# Calculated bulk modulus, elastic constant C44, estimated Vickers hardness and elastic constant C13 of crystals that contain phosphorus

We calculated the bulk modulus, elastic constant C44, estimated Vickers hardness and elastic constant C13 for 10 crystals that contain phosphorus using PET-MAD-S 1.6 in UPET, and the results are gathered in the table. A word of caution: whether all of these crystals can be made is not something these calculations show. Some of them have never left the paper.

```
crystal            bulk modulus (GPa)  C44 (GPa)  estimated Vickers hardness (GPa)  C13 (GPa)
In4Sb2PN (R3m)                  54.74       19.1                              2.77         38
In4SbAs2P (R3m)                 54.05       22.1                              3.71         32
In4SbAs2P (P3m1)                54.53       21.2                              3.77         32
AlIn5As2P4 (P3m1)               58.76       24.9                              4.41         29
GaIn2AsP2 (P3m1)                63.66       28.8                              4.96         34
AlInP2 (P3m1)                   72.17       29.9                              5.52         35
Al2GaP3 (I-4m2)                 79.50       62.5                              7.24         58
AlGa4P5 (I-4m2)                 78.44       63.3                              7.36         57
Al3B2AsP4 (R3m)                 93.75       57.9                              9.53         48
AlB6P7 (R3m)                   150.33      102.5                             17.83         62
```

Of all entries, AlB6P7 has the highest bulk modulus (150.33 GPa) and In4SbAs2P (R3m) has the lowest bulk modulus (54.05 GPa). There is a general tendency for a higher estimated Vickers hardness to go with a higher bulk modulus. Do not expect it to hold for every pair. The trend does not hold for In4SbAs2P (R3m) compared with In4Sb2PN. Although In4SbAs2P (R3m) has the higher estimated Vickers hardness, 3.71 GPa against 2.77 GPa, its bulk modulus of 54.05 GPa is lower than the 54.74 GPa of In4Sb2PN.